UPET 0.3.1 calculations with PET-OMAD-S gave the minimum optical phonon frequency and bulk modulus of the 17 crystals of space group F-43m that contain ruthenium set out in the table.

| crystal | min. optical phonon at Γ (cm⁻¹) | bulk modulus (GPa) |
|---|---|---|
| TiAlIrRu | 209.68 | 220.70 |
| HfAlIrRu | 172.09 | 217.57 |
| TiAl2Ru | 162.62 | 154.41 |
| HfInIrRu | 149.33 | 203.73 |
| TiTaRuW | 145.61 | 226.65 |
| ZrAl2Ru | 140.84 | 147.32 |
| AlAgPtRu | 140.26 | 199.31 |
| TaNbRuW | 140.01 | 241.73 |
| NbRuMo2 | 135.87 | 248.74 |
| TiAgPtRu | 135.86 | 203.59 |
| HfAl2Ru | 133.95 | 151.80 |
| GaAgPtRu | 133.29 | 197.76 |
| TaRuW2 | 132.80 | 273.80 |
| TaRuWMo | 132.30 | 267.82 |
| TiAlAgRu | 130.90 | 165.92 |
| TaAlAgRu | 108.55 | 189.33 |
| NbAlAgRu | 98.72 | 175.55 |

The minimum optical phonon frequency is highest for TiAlIrRu (209.68 cm⁻¹) and lowest for NbAlAgRu (98.72 cm⁻¹). In this table there is no clear relation between bulk modulus and minimum optical phonon frequency. In the series TiAl2Ru 162.62 cm⁻¹, ZrAl2Ru 140.84 cm⁻¹, HfAl2Ru 133.95 cm⁻¹, only one element is swapped for the next one down its group, and the minimum optical phonon frequency decreases at every step. The 3 crystals that contain iridium have a mean minimum optical phonon frequency of 177.03 cm⁻¹, against 133.68 cm⁻¹ for the others. Not all of these crystals need exist outside calculations. Some are purely hypothetical, and these results say nothing about whether they can be made.